Bulk modulus, elastic constant C44 and minimum direct gap in a set of crystals that contain aluminium

In this example we look at 13 crystals that contain aluminium. For each of them the table gives the bulk modulus, elastic constant C44 and minimum direct gap, all calculated with r2SCAN using the unnamed plane-wave code.

| crystal | structure | bulk modulus (GPa) | C44 (GPa) | minimum direct gap (eV) |
|---|---|---|---|---|
| MgAlInO4 | R3m | 175.08 | 78 | 3.5 |
| AlGa3P4 | P-4m2 | 88.52 | 71 | 1.9 |
| LaAlO3 | cubic perovskite | 212.22 | 170 | 4.1 |
| AlInO3 | R3c | 190.70 | 98 | 3.1 |
| Al3GaO6 | R-3 | 206.03 | 92 | 5.8 |
| Al3As2P | I-4m2 | 80.63 | 61 | 2.2 |
| AlGaAg2S4 | I-4 | 69.44 | 24 | 2.0 |
| AlBO3 | R-3c | 226.76 | 120 | 7.0 |
| Al2BiAs | P-4m2 | 57.82 | 42 | 0.6 |
| AlIn3Sb3P | R3m | 51.64 | 23 | 0.5 |
| AlGa3Sb4 | P-4m2 | 54.20 | 43 | 0.7 |
| KNaAl2Te4 | I422 | 22.42 | 13 | 2.0 |
| Ca2AlAgTe4 | I-42m | 33.38 | 2 | 2.2 |

There is a clear trend between the bulk modulus and the elastic constant C44. On the whole, the crystals with a higher bulk modulus also show a higher elastic constant C44. The comparison of AlGaAg2S4 with AlGa3Sb4 goes against the trend. Although AlGaAg2S4 has the higher bulk modulus of the two, 69.44 GPa rather than 54.20 GPa, its elastic constant C44 is lower: 24 GPa against 43 GPa. If we sort the table by bulk modulus, AlBO3 comes out on top with 226.76 GPa, and KNaAl2Te4 sits at the bottom with 22.42 GPa. The mean bulk modulus is 202.16 GPa for the 5 crystals that contain oxygen and 57.26 GPa for the crystals that remain. A calculation of this kind does not reveal whether each crystal can be made in practice, and some of the crystals here exist only on paper.